### Table of longitudinal speed of sound and Poisson's ratio for crystals that contain aluminium

This table holds 11 crystals that contain aluminium. Its columns give the longitudinal speed of sound and Poisson's ratio. All values came from optB88-vdW calculations in CP2K 2026.2.

<table>
<tr><th>crystal</th><th>structure</th><th>longitudinal speed of sound (km/s)</th><th>Poisson's ratio</th></tr>
<tr><td>AlN</td><td>zinc blende</td><td>10.591</td><td>0.2307</td></tr>
<tr><td>AlGa3Sb3P</td><td>R3m</td><td>4.406</td><td>0.2393</td></tr>
<tr><td>GaAlP2</td><td>P-4m2</td><td>6.819</td><td>0.2417</td></tr>
<tr><td>Al2Ga2Sb3P</td><td>Cmm2</td><td>4.636</td><td>0.2431</td></tr>
<tr><td>Al4As3P</td><td>P-43m</td><td>6.253</td><td>0.2434</td></tr>
<tr><td>AlGaInAs3</td><td>P3m1</td><td>4.624</td><td>0.2582</td></tr>
<tr><td>AlGaInSb3</td><td>P3m1</td><td>3.870</td><td>0.2597</td></tr>
<tr><td>AlIn2Sb2P</td><td>I-4m2</td><td>4.087</td><td>0.2746</td></tr>
<tr><td>AlInSbAs</td><td>P3m1</td><td>4.173</td><td>0.2757</td></tr>
<tr><td>AlIn2Sb2As</td><td>I-4m2</td><td>3.881</td><td>0.2783</td></tr>
<tr><td>AlAg3</td><td>Cu3Au type</td><td>3.855</td><td>0.3728</td></tr>
</table>

AlN had the highest longitudinal speed of sound in the table, 10.591 km/s. AlAg3 had the lowest, 3.855 km/s. We saw a tendency in the table. Where the Poisson's ratio was higher, the longitudinal speed of sound was mostly lower.

The tendency failed for Al4As3P and AlGa3Sb3P. Al4As3P had a higher Poisson's ratio (0.2434 against 0.2393). But its longitudinal speed of sound of 6.253 km/s was higher than the 4.406 km/s of AlGa3Sb3P. Another case went against the trend. We compared AlInSbAs with AlGaInSb3. The Poisson's ratio was higher for AlInSbAs (0.2757 against 0.2597). The longitudinal speed of sound of AlInSbAs was higher than that of AlGaInSb3, though (4.173 km/s against 3.870 km/s). The mean longitudinal speed of sound was 4.175 km/s for the 6 crystals that contain antimony. It was 6.428 km/s for all other crystals.